# Calculated band gap, ionisation energy and electron affinity of films with (100) faces

I used VASP with r2SCAN+rVV10 to calculate the band gap, ionisation energy and electron affinity of 10 films with (100) faces. The table collects the results. I had relaxed the crystal structures with PBEsol before these calculations.

| crystal | crystal structure | film | band gap (eV) | ionisation energy (eV) | electron affinity (eV) |
|---|---|---|---|---|---|
| SiO2(100) | rutile | 10.5 Å | 5.46 | 9.10 | 3.638 |
| HfTiO4(100) | C2 | 9.7 Å | 3.50 | 8.01 | 4.507 |
| TiO2(100) | C2/m | 11.7 Å | 3.25 | 7.87 | 4.617 |
| Mg4CdS5(100) | I-4m2 | 6.0 Å | 3.08 | 6.24 | 3.154 |
| SnSiO4(100) | P-42_1m | 8.9 Å | 2.52 | 7.81 | 5.287 |
| CsInSe3(100) | P2_1/c | 8.0 Å | 2.20 | 4.93 | 2.731 |
| SiSn(100) | Ama2 | 4.2 Å, H-capped | 2.12 | 5.17 | 3.054 |
| SnO2(100) | rutile | 11.9 Å | 2.02 | 8.48 | 6.459 |
| SnPb4Se5(100) | I4/mmm | 8.6 Å | 0.97 | 4.59 | 3.621 |
| In2TeS(100) | Pmn2_1 | 6.3 Å | 0.36 | 5.14 | 4.780 |

Of the crystals listed, SiO2(100) has the largest band gap (5.46 eV) and In2TeS(100) the smallest band gap (0.36 eV). I find that a larger band gap usually goes with a higher ionisation energy here. The tendency does not hold for Mg4CdS5(100) and SnO2(100). The band gap of Mg4CdS5(100) is larger (3.08 eV against 2.02 eV), but its ionisation energy (6.24 eV) is lower than that of SnO2(100) (8.48 eV). Averaged over the 5 crystals that contain oxygen, the band gap is 3.35 eV. For the rest it is 1.75 eV.